Calculated density, effective hole mass and mean nearest-neighbour distance for crystals that contain hafnium

For 14 crystals that contain hafnium, the density, effective hole mass and mean nearest-neighbour distance were calculated with r2SCAN, using VASP 6.6.1, and the results are collected in the following table. Unlike the other columns, the mean atomic mass is not calculated but taken from the formula.

| crystal | mean atomic mass (u) | density (g/cm³) | hole mass (mₑ) | mean nearest-neighbour distance (Å) |
|---|---|---|---|---|
| ZrHf2TiO8 (Cm) | 52 | 6.454 | 2.9 | 2.006 |
| HfTi3O8 (Cm) | 38 | 5.164 | 2.7 | 1.943 |
| ZrHf2TiO8 (P2/m) | 52 | 7.182 | 2.0 | 2.033 |
| ZrHfO4 (P-42_1m) | 56 | 7.308 | 1.9 | 2.084 |
| Hf3SiO8 (Immm) | 58 | 8.551 | 1.7 | 1.908 |
| HfSiGe2O8 (Cmmm) | 40 | 6.828 | 1.7 | 1.862 |
| HfGeSn2O8 (I-4m2) | 51 | 6.953 | 1.7 | 1.926 |
| BaHf2PbO6 (Amm2) | 80 | 9.258 | 1.6 | 2.168 |
| CaHfO3 (P6_3/mmc) | 53 | 6.330 | 1.6 | 2.123 |
| KYHf2O6 (Amm2) | 58 | 7.074 | 1.6 | 2.131 |
| HfSiGeSnO8 (Cmm2) | 44 | 7.005 | 1.6 | 1.862 |
| HfGeN2O (I4mm) | 59 | 6.468 | 0.6 | 1.891 |
| Hf2TiSnPb4O12 (I4mm) | 77 | 9.368 | 0.6 | 2.083 |
| HfPbO3 (Amm2) | 87 | 10.155 | 0.6 | 2.101 |

On the whole, the crystals with the higher mean atomic mass are also those with the higher density. An exception is HfGeN2O. Its mean atomic mass of 59 u exceeds the 52 u of ZrHf2TiO8 (P2/m), but its density, 6.468 g/cm³, is lower than that of ZrHf2TiO8 (P2/m), 7.182 g/cm³. The lower density of HfGeN2O despite its heavier atoms is explained by its larger volume per atom, 15.155 Å³ compared with 12.024 Å³ for ZrHf2TiO8 (P2/m). Comparing CaHfO3 with HfSiGeSnO8 yields one more exception: the mean atomic mass is higher for CaHfO3 (53 u) than for HfSiGeSnO8 (44 u), but the density of CaHfO3 (6.330 g/cm³) is lower than that of HfSiGeSnO8 (7.005 g/cm³). That CaHfO3 is less dense than HfSiGeSnO8, even with heavier atoms, follows from the greater room its atoms take up: the volume per atom is 13.985 Å³ for CaHfO3 and 10.388 Å³ for HfSiGeSnO8. The density ranges from 5.164 g/cm³ for HfTi3O8 to 10.155 g/cm³ for HfPbO3.

It should be kept in mind that such calculations do not establish whether every one of these crystals can be made. Some are known only on paper.